The table lists 9 films that contain indium. For each, it gives the minimum direct gap and electron affinity. All values were calculated with PBEsol+D3 in SIESTA. The structures came from an earlier relaxation. That relaxation used PBE.

```
crystal,crystal structure,film,minimum direct gap (eV),electron affinity (eV)
AlIn2As2P(11-20),P3m1,4.2 Å,1.9,3.54
Ga2InP3(110),Cmc2_1,7.8 Å,2.0,3.66
AlInAsP(11-20),R3m,8.2 Å,1.5,3.90
AlIn2P3(11-20),P3m1,8.2 Å,1.6,3.95
InP(110),zinc blende,12.6 Å,1.1,4.07
InAlN2(11-20),R3m,5.0 Å,0.6,4.42
InCuO2(11-20),P6_3/mmc,6.7 Å,0.3,4.49
Al2InSb3(11-20),P3m1,6.7 Å,0.4,4.58
InN(11-20),wurtzite,7.2 Å,0.7,4.75
```

Among these crystals, InN(11-20) has the largest electron affinity. AlIn2As2P(11-20) has the smallest one. The minimum direct gap and the electron affinity tend to move in opposite directions. A larger minimum direct gap usually comes with a smaller electron affinity. InN(11-20) and InCuO2(11-20) break this trend. InN(11-20) has the larger minimum direct gap of the two, 0.7 eV against 0.3 eV. Yet its electron affinity is larger: 4.75 eV against 4.49 eV. Group the crystals by whether they contain phosphorus. The 5 that do average 3.82 eV in electron affinity. The others average 4.56 eV.